I run r2SCAN calculations in VASP for 13 sheets that contain tungsten, and the table shows the resulting mean nearest-neighbour distance and density of states near the Fermi level.

```
crystal,mean nearest-neighbour distance (Å),DOS within 0.2 eV of the Fermi level (states/eV per atom)
ReWO6,1.8056,0.28
TiWTe4,2.7412,0.72
TaWTeS3,2.4746,0.36
NbWTe3S,2.5961,0.62
CdWMoO6,1.9023,0.33
WTe2,2.7286,0.11
TaWSe4,2.5533,0.44
WSO6,1.6427,0.21
ZrW3SeS7,2.4333,0.43
WMoTe4,2.7229,0.12
ReWTeS3,2.4372,0.50
TiWSeS3,2.4299,0.48
TaWTe2S2,2.5275,0.52
```

The mean nearest-neighbour distance tells you little about the density of states near the Fermi level here. The two show no clear link in this table. Nearly the same mean nearest-neighbour distance, 2.7412 Å for TiWTe4 and 2.7229 Å for WMoTe4, comes here with clearly different values of density of states near the Fermi level: 0.72 states/eV per atom and 0.12 states/eV per atom.